Boron interstitials: maximum shift of a host atom and defect formation energy

The table lists 18 boron interstitials. For each one it gives the maximum shift of a host atom and defect formation energy. All values were calculated with PBE in the unnamed code.

| crystal | crystal structure | defect | max. shift of a host atom (Å) | defect formation energy (eV) |
|---|---|---|---|---|
| GaBSb2 | P-4m2 | B interstitial, cell of 65 atoms | 0.777 | 1.98 |
| TiMo2Si6 | C222 | B interstitial, cell of 37 atoms | 0.352 | 1.63 |
| Ni3Pt | Cu3Au type | B interstitial, cell of 33 atoms | 0.116 | −0.14 |
| Sb | R-3m | B interstitial, cell of 33 atoms | 0.711 | 2.74 |
| Mo3B2 | P4/mbm | B interstitial, cell of 31 atoms | 0.379 | 2.82 |
| NbN | WC type | B interstitial, −0.8% biaxial strain in the (0001) plane, cell of 37 atoms | 0.081 | 4.41 |
| ZrTi3Si4 | Pm | B interstitial, cell of 33 atoms | 0.243 | 1.04 |
| Ba2Hg3Pd7O14 | C2/m | B interstitial, cell of 27 atoms | 1.224 | −1.55 |
| W2MoN3 | R32 | B interstitial, cell of 25 atoms | 0.737 | 3.11 |
| Al4Cu3 | C2/m | B interstitial, cell of 36 atoms | 0.413 | 0.76 |
| Tl | hcp | B interstitial, −1% biaxial strain in the (0001) plane, cell of 37 atoms | 0.073 | 2.78 |
| In3Ni2 | P-3m1 | B interstitial, cell of 31 atoms | 0.337 | 2.47 |
| CoSi | P2_13 | B interstitial, cell of 33 atoms | 0.301 | 3.08 |
| BN | zinc blende | B interstitial, cell of 33 atoms | 0.695 | 11.20 |
| Ta4Co2N | Fd-3m | B interstitial, cell of 29 atoms | 0.098 | 0.63 |
| FeB | Pnma | B interstitial, cell of 33 atoms | 0.224 | 3.41 |
| Co2Ni2Si7Ge | Fmm2 | B interstitial, cell of 25 atoms | 0.485 | 3.17 |
| Co2Si | Pnma | B interstitial, cell of 25 atoms | 0.294 | 1.39 |

The maximum shift of a host atom is largest for the B interstitial in Ba2Hg3Pd7O14 (1.224 Å) and smallest for the B interstitial in Tl (0.073 Å). The defect formation energy does not tell you much about the maximum shift of a host atom here. We see no clear trend. For the B interstitial in Sb and the B interstitial in Tl, the defect formation energy is close: 2.74 eV versus 2.78 eV. The maximum shift of a host atom is not close: 0.711 Å versus 0.073 Å. We treat neutral defects only. The energies assume exchange of atoms with the pure elements.